The table lists density of states near the Fermi level and work function for 6 films that contain titanium. All values are calculated with vdW-DF-cx in SIESTA 5.4.2. The structures used had been relaxed with PBEsol.

```
crystal           crystal structure    film  DOS within 0.2 eV of the Fermi level (states/eV per atom)  work function (eV)
ZrTiN2(11-20)                 P-6m2   7.6 Å                                                       0.55               3.087
Ti2SeS(11-20)                 P-6m2   8.2 Å                                                       0.84               3.562
HfTiSi2(100)                 Pmn2_1   3.7 Å                                                       0.70               3.985
HfTiCN(11-20)                   R3m   6.3 Å                                                       0.44               3.117
TiNb4AlC2(11-20)              P-6m2   7.7 Å                                                       0.76               3.190
TiTa2N3(001)                 I4/mmm  19.5 Å                                                       0.42               2.794
```

Density of states near the Fermi level ranges from 0.42 states/eV per atom for TiTa2N3(001) to 0.84 states/eV per atom for Ti2SeS(11-20). Crystals with a larger work function mostly have a higher density of states near the Fermi level. For HfTiSi2(100) the work function is larger than for Ti2SeS(11-20) (3.985 eV, 3.562 eV), but the density of states near the Fermi level is lower (0.70 states/eV per atom, 0.84 states/eV per atom). For the 3 crystals that contain nitrogen, the mean density of states near the Fermi level is 0.47 states/eV per atom, compared with 0.77 states/eV per atom for the rest.